Using VASP and r2SCAN, we calculated the mean nearest-neighbour distance and Young's modulus of 15 crystals of two elements, and the table that follows lists them for each crystal.

```
crystal             mean nearest-neighbour distance (Å)  Young's modulus (GPa)
SiSn (P6_3mc)                                    2.6000                  104.2
BeSe (rock salt)                                 2.4585                  166.1
NbAs2 (C2/m)                                     2.6093                  235.0
NiSi (P4/mmm)                                    2.4523                   81.0
YSb (zinc blende)                                3.0051                   14.2
SiO2 (Pbcn)                                      1.7647                  575.7
ScRh (CsCl type)                                 2.7844                  155.4
NbN (I4_1md)                                     2.2353                  590.2
WSe3 (P6/mmm)                                    2.4630                   84.3
ScNi3 (Cu3Au type)                               2.6013                  202.3
ZrO2 (P4_2/nmc)                                  2.0779                  195.8
VB2 (P6/mmm)                                     1.9134                  593.6
CoSi (C2/m)                                      2.3055                  296.7
Mg3As2 (P-3m1)                                   2.6607                   69.1
HgSe (rock salt)                                 2.8748                   50.8
```

Crystals with a larger mean nearest-neighbour distance tend to have a lower Young's modulus. Contrary to this tendency, NbAs2 has a larger mean nearest-neighbour distance than NiSi (2.6093 Å against 2.4523 Å), while its Young's modulus is higher (235.0 GPa against 81.0 GPa). The Young's modulus ranges from 14.2 GPa for YSb up to 593.6 GPa for VB2.